For 12 point defects in crystals that contain boron we computed the distance to the site's neighbours and change in volume per atom at the PBEsol level in VASP. The results are given in the following table.

```
crystal    crystal structure                      defect  mean distance to neighbours (Å)  change in volume (%)
TlBS3                 P2_1/c                      25% Si                           3.1055                   0.5
GaB3SbAs3               Pmm2  Sn-doped, cell of 32 atoms                           2.6922                   4.2
AlBSb2                   R3m  Si-doped, cell of 28 atoms                           2.6868                   3.1
ScTaB4                  Pmmm  Zr-doped, cell of 24 atoms                           2.4722                   0.7
RhB                NiAs type   P-doped, cell of 32 atoms                           2.2517                   2.2
B3SbAs2                 P3m1  Sn-doped, cell of 24 atoms                           2.2348                   2.1
FeCo2B                  Pnma                    12.5% Mn                           2.1184                   0.3
FeNiB2                  Amm2                    16.7% Co                           2.1144                  -0.2
FeBO3                   R-3c  Sn-doped, cell of 40 atoms                           2.0630                   2.7
LaB6                   Pm-3m                    4.17% Al                           1.9989                   5.6
B4AsN3                  Pmm2  Zn-doped, cell of 32 atoms                           1.9033                   3.7
B4AsPN2                   P1                     12.5% C                           1.5544                   0.6
```

The change in volume per atom is largest for LaB6 with 4.17% Al (5.6 %) and smallest for FeNiB2 with 16.7% Co (-0.2 %). The distance to the site's neighbours and the change in volume per atom appear unrelated in this table, at least in any clear way. On average, the change in volume per atom is 0.9 % for the 3 crystals that contain iron and 2.5 % for all others.